Calculated effective electron mass, band gap and effective hole mass of crystals of four elements

The table lists the effective electron mass, band gap and effective hole mass of 8 crystals of four elements. All values were calculated with PBE in GPAW 26.7.0. Structure relaxation was done separately, with PBEsol.

```
crystal           electron mass (mₑ)  band gap (eV)  hole mass (mₑ)
Ga4InAs4P (I-4)                0.038            0.6           0.093
GePbTeSe (R3m)                 0.148            0.4           0.110
Ga6Sb2AsP3 (P1)                0.063            0.6           0.119
TiCd2SnO6 (R3)                 0.337            2.2           1.275
Hf2GeSnO8 (Immm)               0.342            2.1           1.691
Hf2TiSiO8 (Imm2)               1.366            2.3           1.822
Y2TaNbO8 (P1)                  1.486            2.8           1.895
KYCd2Cl8 (Cm)                  0.542            3.2           3.791
```

The largest band gap in the table is that of KYCd2Cl8. The smallest is that of GePbTeSe. A larger effective hole mass usually means a larger band gap in this table. The link is a tendency, not an exact one. One exception is GePbTeSe against Ga4InAs4P. GePbTeSe has the larger effective hole mass (0.110 mₑ against 0.093 mₑ). Yet its band gap is smaller: 0.4 eV against 0.6 eV. Among the crystals that contain oxygen, 4 in all, the mean band gap is 2.4 eV. Among the remaining ones it is 1.2 eV. Keep one limit in mind. Such calculations cannot show that every crystal here can be made. Some have only been described on paper.